Computed minimum direct gaps for crystals that contain scandium

This table covers 6 crystals that contain scandium. Its columns give the minimum direct gaps, computed with PW91 using PySCF. All structures had already been relaxed with PBE. The values here were calculated on those structures. The mean atomic mass needs no calculation of this kind. You can read it off the formula.

| crystal | mean atomic mass (u) | minimum direct gap (eV) |
|---|---|---|
| ScInN2 (P4/mmm) | 46.9 | 0.633 |
| ScAlN2 (P4/mmm) | 25.0 | 0.736 |
| Sr2ScNbO6 (P4/mmm) | 40.9 | 0.960 |
| Sc2GaN3 (P-3m1) | 33.6 | 2.014 |
| YScInN3 (P3m1) | 48.5 | 2.048 |
| ScAlN2 (P3m1) | 25.0 | 3.175 |

In the table, ScAlN2 (P3m1) has the largest minimum direct gap. That value is 3.175 eV. At the other end sits ScInN2, with 0.633 eV. Does the mean atomic mass follow the minimum direct gap? In this table, not in any clear way. Compare Sc2GaN3 and YScInN3. Their minimum direct gap is nearly the same, 2.014 eV and 2.048 eV. Their mean atomic mass is clearly different, 33.6 u and 48.5 u.